A comparison of crystals that contain molybdenum by basal-plane phonon-limited resistivity at 300 K, transverse speed of sound and c-axis product of resistivity and mean free path

The table below lists the basal-plane phonon-limited resistivity at 300 K, transverse speed of sound and c-axis product of resistivity and mean free path of 9 crystals that contain molybdenum, all of which I calculated with r2SCAN in the unnamed plane-wave code.

```
crystal            basal-plane phonon-limited resistivity at 300 K (μΩ cm)  transverse speed of sound (km/s)  c-axis product of resistivity and mean free path (×10⁻¹⁶ Ω m²)
ZrMoN2 (P-6m2)                                                       64.23                             4.197                                                           29.65
WMoGe (R3m)                                                          56.58                             1.971                                                           16.46
Mo2SbP (P-6m2)                                                       28.31                             3.512                                                            8.17
TiVMoC2 (R3m)                                                        20.67                             4.702                                                           13.28
Mo2SiP (P-6m2)                                                       18.65                             4.253                                                           12.85
WMoC (P3m1)                                                          17.16                             3.530                                                            6.33
TiMo2 (CdI2 type)                                                    16.66                             2.884                                                            7.33
VMoC (P3m1)                                                          14.09                             4.487                                                            8.01
NbMo3 (P4/mmm)                                                        4.48                             3.317                                                            7.99
```

For these crystals, knowing the transverse speed of sound does not tell me much about the c-axis product of resistivity and mean free path. I found the highest transverse speed of sound for TiVMoC2, at 4.702 km/s, while the lowest belongs to WMoGe, at 1.971 km/s. ZrMoN2 and Mo2SiP have nearly the same transverse speed of sound (4.197 km/s and 4.253 km/s), but their c-axis products of resistivity and mean free path are clearly different, at 29.65 ×10⁻¹⁶ Ω m² and 12.85 ×10⁻¹⁶ Ω m². Averaged over the 3 crystals that contain carbon, the transverse speed of sound is 4.240 km/s. For the remaining crystals the average is 3.356 km/s.